**Calculated elastic constant C13, phonon-limited resistivity at 300 K and elastic constant C33 for crystals that contain nitrogen**

For each of 9 crystals that contain nitrogen, the elastic constant C13, phonon-limited resistivity at 300 K and elastic constant C33 were calculated with PBEsol, using the unnamed code, and are entered in the table.

```
crystal,C13 (GPa),resistivity from phonons at 300 K (μΩ cm),C33 (GPa)
Ti3NbAl2N2 (P3m1),103.65,26.2,313.5
ZrHf2TiN4 (I4/mmm),114.77,17.8,610.5
Zr3HfN4 (P-6m2),134.65,14.4,549.9
HfTi2C2N (P-3m1),139.40,14.8,522.8
HfNbCN (P3m1),144.07,24.0,593.1
TiRuMo2N4 (P3m1),183.86,38.0,571.5
TaMoN2 (P-6),197.47,63.6,658.3
TaMoN (R3m),248.13,32.8,463.2
TaW2N3 (P-6m2),262.68,39.7,747.4
```

Most crystals with a higher elastic constant C13 have a higher phonon-limited resistivity at 300 K too, but the trend is not strict. Compare HfTi2C2N with Ti3NbAl2N2: HfTi2C2N has the higher elastic constant C13 (139.40 GPa against 103.65 GPa) but the lower phonon-limited resistivity at 300 K (14.8 μΩ cm against 26.2 μΩ cm). TaMoN2 has the highest phonon-limited resistivity at 300 K, at 63.6 μΩ cm. Zr3HfN4 has the lowest, at 14.4 μΩ cm. Calculations of this kind say nothing about whether each crystal can actually be made, and some of them are known only on paper.